## Calculated maximum zone-centre phonon frequency without LO shift, density of states near the Fermi level and Young's modulus of crystals that contain copper

For 17 crystals that contain copper, I ran PBE calculations in SIESTA 5.4.2 and collected the maximum zone-centre phonon frequency without LO shift, density of states near the Fermi level and Young's modulus in the table below.

| crystal | structure | max. phonon at Γ, no LO shift (cm⁻¹) | DOS within 0.2 eV of the Fermi level (states/eV per atom) | Young's modulus (GPa) |
|---|---|---|---|---|
| FeCu2H6 | Fm-3m | 1883 | 0.47 | 34.9 |
| Li2CuS2 | P-4m2 | 458 | 0.59 | 37.0 |
| Li3Cu | Cu3Au type | 454 | 0.37 | 37.4 |
| Li2InCu | Heusler | 398 | 0.31 | 54.4 |
| CuSnP2 | I-42d | 317 | 0.53 | 55.1 |
| Al2CuAg2 | C2/m | 278 | 0.27 | 70.7 |
| ZnCuO2 | R3m | 481 | 0.68 | 72.2 |
| NiCu2Sn | F-43m | 200 | 0.40 | 72.3 |
| Cu2GeO4 | I-42m | 640 | 0.52 | 90.4 |
| MgCuSn | half-Heusler | 244 | 0.35 | 96.1 |
| CdCuO2 | P-4m2 | 541 | 0.26 | 97.0 |
| In3CoCu | P3m1 | 206 | 0.41 | 107.6 |
| CuPbO2 | P4/mmm | 454 | 0.40 | 125.7 |
| Al4NiCu2Pt | Pmmm | 386 | 0.24 | 169.0 |
| HfCuN2 | P3m1 | 627 | 0.87 | 173.8 |
| Mg3Cu2O5 | I4/mmm | 536 | 0.28 | 224.0 |
| CuIr | WC type | 251 | 1.18 | 226.1 |

Of all entries, CuIr has the highest Young's modulus (226.1 GPa), while the Young's modulus of FeCu2H6 is lowest (34.9 GPa). In this table the Young's modulus and the maximum zone-centre phonon frequency without LO shift show no clear relation.